Net spin moment per atom and band gap on the k-point mesh of crystals that contain nickel

For 11 crystals that contain nickel, the net spin moment per atom and band gap on the k-point mesh were calculated at the PBE+U level using VASP. The results are collected in the following table. A gap below 0.1 eV counts as zero. The mean atomic mass follows from the formula alone and is not computed.

| crystal | structure | net moment per atom (μB) | mean atomic mass (u) | gap on the k-point mesh (eV) |
|---|---|---|---|---|
| NiP2F12 | I-42d | 0.13 | 23 | 4.4 |
| Al3NiO6 | Pc | 0.10 | 24 | 0.0 |
| Li2ZnNiF7 | Ima2 | 0.00 | 25 | 1.7 |
| Cr3NiP4O16 | Pm | 0.42 | 25 | 0.0 |
| K2MgNiF6 | P4/mmm | 0.00 | 28 | 5.9 |
| Li3ZnNi4O8 | R-3m | 0.31 | 28 | 0.0 |
| LiNiAsO4 | Pnma | 0.00 | 29 | 3.1 |
| AlFeNiO4 | Imma | 0.43 | 29 | 2.0 |
| Rb3Co2NiF9 | R-3m | 0.53 | 40 | 3.1 |
| Hf4Ni3PbO12 | Pm | 0.10 | 64 | 2.7 |
| Gd4ZrNiBi9 | P2/c | 0.00 | 177 | 0.0 |

No clear trend connects the net spin moment per atom with the band gap on the k-point mesh for these crystals.